## Band gap, lattice parameter a, maximum zone-centre phonon frequency without LO shift and density in crystals with the zinc-blende structure

This table holds band gap, lattice parameter a, maximum zone-centre phonon frequency without LO shift and density of 7 crystals with the zinc-blende structure. Each value is an HSE06 result from the unnamed code.

\begin{tabular}{lrrrr}
\hline
crystal & band gap (eV) & a (Å) & max. phonon at Γ, no LO shift (cm⁻¹) & density (g/cm³) \\
\hline
BN & 5.8 & 3.60 & 1081.8 & 3.54 \\
ZnTe & 2.2 & 6.15 & 174.5 & 5.52 \\
CdTe & 1.5 & 6.56 & 136.2 & 5.64 \\
GaAs & 1.3 & 5.68 & 267.6 & 5.24 \\
MnN & 0.4 & 4.22 & 512.2 & 6.09 \\
NiN & 0.0 & 4.27 & 560.4 & 6.22 \\
HgTe & 0.0 & 6.56 & 103.6 & 7.71 \\
\hline
\end{tabular}

Averaged over the 3 crystals that contain nitrogen, the lattice parameter a comes to 4.03 Å. Over the others it comes to 6.24 Å. Mostly, the maximum zone-centre phonon frequency without LO shift is lower in crystals whose lattice parameter a is larger. The tendency does not always hold. For NiN, the lattice parameter a is larger than for MnN (4.27 Å against 4.22 Å), and still its maximum zone-centre phonon frequency without LO shift is higher (560.4 cm⁻¹ against 512.2 cm⁻¹).